This table brings together 7 crystals that contain rhodium and their density, mean nearest-neighbour distance and Fermi velocity. The numbers come from HISS calculations run in the unnamed code.

```
crystal,structure,density (g/cm³),mean nearest-neighbour distance (Å),mean Fermi velocity (×10⁵ m/s)
Al2RhIr,Heusler,11.1,2.57,6.0
PtRh2,Immm,16.0,2.68,5.4
Pt2Rh,I4/mmm,18.8,2.69,5.7
Cu2Rh,CdI2 type,10.1,2.57,9.3
NbRh3,Cu3Au type,11.8,2.71,7.4
In2Rh,antifluorite,8.9,2.72,11.3
CuRh2,I4/mmm,11.4,2.61,4.7
```

A higher density mostly goes with a lower Fermi velocity in this table, although the trend is not strict. Not every crystal fits, though. Pt2Rh has a higher density than CuRh2 (18.8 g/cm³ against 11.4 g/cm³), yet a higher Fermi velocity (5.7 ×10⁵ m/s against 4.7 ×10⁵ m/s). No crystal here goes above the density of Pt2Rh, which is 18.8 g/cm³, or below that of In2Rh, which is 8.9 g/cm³.